The density and mean nearest-neighbour distance of 15 crystals of two elements in this table come from mBEEF calculations in VASP. Mean atomic masses come from the formulas, not from the calculations.

| crystal | structure | mean atomic mass (u) | density (g/cm³) | mean nearest-neighbour distance (Å) |
|---|---|---|---|---|
| SiGe | Pmma | 50.36 | 4.0 | 2.38 |
| AlN | rock salt | 20.49 | 4.2 | 2.01 |
| SnS2 | Fd-3m | 60.94 | 4.2 | 2.58 |
| GaSb | zinc blende | 95.74 | 5.4 | 2.67 |
| CdTe | R3m | 120.00 | 5.6 | 2.84 |
| FeO | rock salt | 35.92 | 6.1 | 2.14 |
| CaPb3 | Cu3Au type | 165.42 | 9.3 | 3.47 |
| HgSe | rock salt | 139.78 | 9.8 | 2.87 |
| PbO2 | Pa-3 | 79.73 | 10.2 | 2.20 |
| Hf5Si3 | P6_3/mcm | 122.09 | 11.3 | 2.69 |
| TaGe | Cmmm | 126.79 | 11.5 | 2.58 |
| AgRu | CsCl type | 104.47 | 11.5 | 2.69 |
| InAu3 | Cu3Au type | 176.43 | 16.4 | 2.93 |
| PtRu | CsCl type | 148.07 | 17.2 | 2.65 |
| TaPt | P4/nmm | 188.01 | 19.4 | 2.67 |

Crystals with a higher density mostly have a higher mean atomic mass as well. AgRu does not fit this trend. Its density is higher than that of CaPb3 (11.5 g/cm³ against 9.3 g/cm³), yet its mean atomic mass is lower (104.47 u against 165.42 u). Density is mean atomic mass over volume per atom. For CaPb3 the mass is larger, but the volume, 29.55 Å³ against 15.05 Å³ for AgRu, is larger still. So CaPb3 is less dense. Of all crystals here, TaPt has the highest density and SiGe the lowest.